**Comparison of crystals of four elements by effective hole mass and band gap**

The 14 crystals of four elements in the table were treated with r2SCAN in GPAW 26.7.0, and their effective hole mass and band gap are given as calculated. Unlike the other columns, the mean atomic mass comes from the formula, not from the calculations.

| crystal | hole mass (mₑ) | mean atomic mass (u) | band gap (eV) |
|---|---|---|---|
| MgPbSeS (P-6m2) | 0.3 | 85.63 | 0.999 |
| Nb2VPO10 (Pm) | 4.4 | 30.55 | 1.261 |
| Ga4GeSb2Te (Fmm2) | 0.1 | 90.33 | 0.445 |
| Li5PS4Cl2 (Amm2) | 1.5 | 22.07 | 3.089 |
| Ca4BiAsO (Cmcm) | 0.3 | 65.74 | 1.379 |
| K3NaSe2O6 (P-3) | 2.3 | 32.85 | 4.826 |
| TaNb3N4O4 (Cm) | 1.9 | 48.31 | 2.117 |
| Y2In3BN6 (Cm) | 1.1 | 51.43 | 0.881 |
| Zn2Al3InO8 (R-3m) | 1.8 | 32.47 | 3.485 |
| Al2GaIn3As6 (Pm) | 0.1 | 76.47 | 0.730 |
| Ba2ZrTiO6 (Fm-3m) | 1.2 | 50.97 | 2.790 |
| Li2ScBiS4 (C2/m) | 0.7 | 49.51 | 1.849 |
| BeCd5Se3S3 (P3m1) | 0.4 | 75.35 | 1.210 |
| Hf2SnPbO6 (Amm2) | 0.6 | 77.89 | 2.689 |

Crystals with a larger effective hole mass tend to have a lower mean atomic mass. The trend does not hold for K3NaSe2O6 relative to Li5PS4Cl2. The effective hole mass is larger for K3NaSe2O6 (2.3 mₑ) than for Li5PS4Cl2 (1.5 mₑ), while the mean atomic mass is higher for K3NaSe2O6 (32.85 u) than for Li5PS4Cl2 (22.07 u). The 7 crystals that contain oxygen have a mean effective hole mass of 1.8 mₑ, the others one of 0.6 mₑ.